### Band gaps for a set of crystals that contain sodium

Below are band gaps for 13 crystals that contain sodium. These are calculated values, obtained with revPBE in Quantum ESPRESSO. The crystal structures were relaxed beforehand with PBEsol. The mean atomic mass needs no calculation. It is fixed by the formula.

| crystal | structure | band gap (eV) | mean atomic mass (u) |
|---|---|---|---|
| NaZr2InO6 | P4/mmm | 0.00 | 41.63 |
| NaZr2GaO6 | P4/mmm | 0.00 | 37.12 |
| Na3SbTe4 | Pm-3m | 0.00 | 87.64 |
| KNaWCl6 | F-43m | 0.00 | 50.96 |
| Na2O | Pn-3m | 0.78 | 20.66 |
| NaCrO2 | C2/m | 1.70 | 26.75 |
| NaAgCl2 | R3m | 2.27 | 50.44 |
| NaLiNb2O6 | R3 | 3.21 | 31.17 |
| NaLiTaNbO6 | C2 | 4.00 | 39.98 |
| Na2SiO3 | Cmc2_1 | 4.27 | 20.34 |
| NaAlSi2O6 | C2/c | 5.63 | 20.21 |
| NaLiAl2Si4O12 | C2 | 5.73 | 19.41 |
| NaLiAl2O4 | C2/m | 5.81 | 18.49 |

Mean band gap: 5.72 eV for the 3 crystals that contain aluminium, 1.62 eV for the rest. A larger band gap tends to go with a lower mean atomic mass. This is a tendency, not a strict rule. Compare NaLiTaNbO6 with Na2O. The band gap is 4.00 eV for NaLiTaNbO6 and 0.78 eV for Na2O. The mean atomic mass is 39.98 u for NaLiTaNbO6 and 20.66 u for Na2O, so NaLiTaNbO6 has the higher mean atomic mass despite its larger band gap.

Some of these crystals exist only on paper. Calculations like these cannot show whether all of them can be made.